Using GPAW 26.7.0, we computed the band gap, volume per atom and density of 8 crystals of space group I4/mmm that contain fluorine at the PBE level. The results are listed in the table.

```
crystal   band gap (eV)  volume per atom (Å³)  density (g/cm³)
K2MgF4              6.4                 15.50            2.732
K2NaMnF6            0.6                 15.20            2.951
K2NiF4              1.7                 15.74            3.208
K2PdF4              0.0                 17.93            3.448
Cd3Br4F2            1.7                 31.29            4.098
Cu3Br4F2            0.0                 23.68            4.271
Cs2CdF4             4.0                 22.22            4.849
Cs2AgF4             0.0                 21.81            4.891
```

Of all entries, the density is highest for Cs2AgF4, at 4.891 g/cm³, and lowest for K2MgF4, at 2.732 g/cm³. The volume per atom and the density are positively correlated: where the volume per atom is larger, the density is usually higher too. This trend is not without exceptions. Cd3Br4F2 has a larger volume per atom than Cs2AgF4 (31.29 Å³ against 21.81 Å³), yet its density is lower (4.098 g/cm³ against 4.891 g/cm³). The relation used throughout is that density is the mean atomic mass divided by the volume per atom, where a mass in u and a volume in Å³ give g/cm³ after multiplication by 1.6605.